Calculated band gap and electron affinity of films with (100) faces

GPAW 26.7.0 calculations with PBEsol+D3 supplied the band gap and electron affinity of the 7 films with (100) faces tabulated below. Structural relaxation preceded these calculations and was done with PBE.

```
crystal        crystal structure   film  band gap (eV)  electron affinity (eV)
BaS2(100)                   Cmmm  4.3 Å           1.70                     2.3
GaAlN2(100)               Pmn2_1  9.5 Å           2.33                     3.6
Ga3Sb2P(100)               I-4m2  4.2 Å           0.59                     4.2
GaIn4As5(100)               Imm2  8.6 Å           0.90                     4.0
GaAlP2(100)                P-4m2  5.8 Å           0.47                     5.1
In3Sb2As(100)               Imm2  6.9 Å           0.39                     4.3
In3AsP2(100)               I-4m2  4.3 Å           1.68                     3.5
```

- Of the crystals listed, GaAlP2(100) has the largest electron affinity, 5.1 eV, and BaS2(100) the smallest, 2.3 eV.
- In most cases, a crystal whose electron affinity is larger has a smaller band gap.
- Against the trend, GaAlN2(100) combines a larger electron affinity than BaS2(100) (3.6 eV versus 2.3 eV) with a larger band gap (2.33 eV versus 1.70 eV).
- A mean electron affinity of 4.2 eV holds for the 4 crystals that contain gallium. For the remaining crystals it is 3.4 eV.